Calculated values of ionisation energy, minimum direct gap, electron affinity and surface energy are given for 11 films with (100) faces. All calculations were carried out in the unnamed code at the r2SCAN level.

```
crystal          crystal structure    film  ionisation energy (eV)  minimum direct gap (eV)  electron affinity (eV)  surface energy (J/m²)
SrCaTi2O6(100)               I-42m  10.9 Å                   6.517                    3.014                     3.5                   1.10
Ba2SnPbO6(100)                I4/m   8.9 Å                   6.116                    0.990                     5.3                   1.09
Y4ScAs5(100)                  I4/m   9.0 Å                   4.149                    0.588                     3.9                   1.02
SrBiClO2(100)                 Cmcm  11.4 Å                   6.146                    2.082                     4.1                   0.97
ScPO4(100)                     I-4  11.4 Å                   6.742                    3.371                     3.4                   0.93
NbGaO4(100)                  I-4m2   3.8 Å                   8.172                    4.580                     3.8                   0.64
Al2CuAsSe2(100)              I-4m2   7.9 Å                   4.406                    0.374                     4.3                   0.64
HgSO4(100)                  Pmn2_1   6.6 Å                   7.759                    2.516                     5.7                   0.39
Zn2CdTe3(100)                I-4m2  11.0 Å                   5.406                    1.935                     3.5                   0.29
SrAlGaSe4(100)              P4/nbm   3.8 Å                   6.002                    2.890                     3.1                   0.28
Ag2SiSe3(100)               Cmc2_1  18.0 Å                   5.581                    1.427                     4.2                   0.12
```

The ionisation energy and the minimum direct gap largely increase together: the larger the minimum direct gap, the higher the ionisation energy in most cases. An exception to this tendency is SrCaTi2O6(100): its minimum direct gap is larger than that of HgSO4(100) (3.014 eV against 2.516 eV), yet its ionisation energy is lower (6.517 eV against 7.759 eV).

Another exception is given by Zn2CdTe3(100) and Ba2SnPbO6(100). Although the minimum direct gap of Zn2CdTe3(100) is larger than that of Ba2SnPbO6(100) (1.935 eV against 0.990 eV), the ionisation energy of Zn2CdTe3(100) is lower (5.406 eV against 6.116 eV). The minimum direct gap ranges from 0.374 eV for Al2CuAsSe2(100) to 4.580 eV for NbGaO4(100). The 6 crystals that contain oxygen have a mean minimum direct gap of 2.759 eV, the remaining ones a mean of 1.443 eV.